## Films that contain magnesium: surface energy and mean nearest-neighbour distance

The following surface energy and mean nearest-neighbour distance values were obtained from UPET calculations with PET-OMAD-S. The set comprised 10 films that contain magnesium.

| crystal | crystal structure | film | surface energy (J/m²) | mean nearest-neighbour distance (Å) |
|---|---|---|---|---|
| MgF2(001) | Pa-3 | 10.0 Å | 0.862 | 1.964 |
| MgAl4(001) | C2/m | 12.5 Å | 1.161 | 2.847 |
| Mg2Zn(101) | I4/mmm | 12.4 Å | 0.886 | 2.770 |
| Li5Mg(11-20) | P-6m2 | 7.7 Å | 0.523 | 2.971 |
| CaMgSi(010) | Pnma | 4.4 Å | 0.914 | 2.710 |
| MgO(001) | rock salt | 4.3 Å | 0.994 | 2.109 |
| LaMg3(110) | Fm-3m | 5.3 Å | 0.665 | 3.147 |
| MgSnS2(110) | P4/mmm | 8.4 Å | 0.254 | 2.624 |
| Mg2Ge(111) | antifluorite | 18.4 Å | 0.640 | 2.731 |
| MgCdTe2(11-20) | R3m | 6.9 Å | 0.321 | 2.753 |

The mean nearest-neighbour distance did not follow the surface energy in any evident way.